**Density of states near the Fermi level, volume per atom and formation energy of crystals of space group Amm2**

This table gives calculated density of states near the Fermi level, volume per atom and formation energy of 10 crystals of space group Amm2. The calculations were done with AM05 in VASP.

| crystal | DOS within 0.2 eV of the Fermi level (states/eV per atom) | volume per atom (Å³) | formation energy (eV/atom) |
|---|---|---|---|
| LiNi3Cu3Ge | 0.47 | 11.17 | −0.1062 |
| NbAl2CoNi2 | 0.58 | 12.55 | −0.4130 |
| TaAl2CoNi2 | 0.57 | 12.51 | −0.4378 |
| V2Si3Ge | 0.41 | 12.90 | −0.4758 |
| Al3CoNiCu | 0.44 | 11.92 | −0.5130 |
| Mo2Si3Ge | 0.09 | 13.58 | −0.5414 |
| Al3NiCuRu | 0.41 | 12.60 | −0.5556 |
| Al3NiCuRh | 0.33 | 12.61 | −0.6660 |
| TaWMo2P4 | 0.38 | 14.37 | −0.7529 |
| TaNb2WP4 | 0.32 | 15.13 | −0.9246 |

A higher density of states near the Fermi level tends to come with a higher formation energy. The trend does not always hold. TaWMo2P4 has a higher density of states near the Fermi level than Mo2Si3Ge (0.38 states/eV per atom against 0.09 states/eV per atom), yet its formation energy is lower: −0.7529 eV/atom compared with −0.5414 eV/atom.

The highest density of states near the Fermi level belongs to NbAl2CoNi2 with 0.58 states/eV per atom, the lowest density of states near the Fermi level to Mo2Si3Ge with 0.09 states/eV per atom. A mean density of states near the Fermi level of 0.53 states/eV per atom holds for the 3 crystals that contain cobalt. The rest average 0.34 states/eV per atom.